Calculated volume per atom, elastic constant C13, Debye temperature and Poisson's ratio of crystals of space group I4mm

Calculations with PET-OMat-S, carried out in UPET, gave the volume per atom, elastic constant C13, Debye temperature and Poisson's ratio of 13 crystals of space group I4mm shown in the table.

| crystal | volume per atom (Å³) | C13 (GPa) | elastic Debye temperature (K) | Poisson's ratio |
|---|---|---|---|---|
| HfPdBi | 22.131 | 69 | 151.16 | 0.3945 |
| SrPtSn3 | 27.076 | 50 | 165.74 | 0.3722 |
| BaCuGe3 | 21.838 | 40 | 250.42 | 0.2916 |
| SrNiGe3 | 19.489 | 51 | 293.59 | 0.2916 |
| HfW2Si3Ge3 | 15.314 | 84 | 437.15 | 0.2198 |
| Mn2Fe2Co | 11.262 | 118 | 477.41 | 0.2644 |
| AlCoRu | 12.809 | 154 | 478.05 | 0.2815 |
| YVAl6 | 17.174 | 51 | 514.51 | 0.2262 |
| MnAlMo | 13.566 | 137 | 523.24 | 0.2733 |
| Ti2Ta2VN5 | 10.034 | 156 | 567.36 | 0.3033 |
| HfTaNbC3 | 11.686 | 120 | 570.99 | 0.2333 |
| HfTi2C2N | 10.871 | 114 | 697.02 | 0.2098 |
| ZrTi3NbN5 | 10.493 | 156 | 705.45 | 0.2819 |

Averaged over the 3 crystals that contain nitrogen, the elastic constant C13 was 142 GPa, whereas the average over the rest was 87 GPa. When the crystals were compared pairwise, the one with the larger volume per atom usually had the lower elastic constant C13. For AlCoRu and HfTi2C2N, the relation was reversed: AlCoRu had the larger volume per atom (12.809 Å³, compared with 10.871 Å³), yet its elastic constant C13 (154 GPa) was higher than that of HfTi2C2N (114 GPa).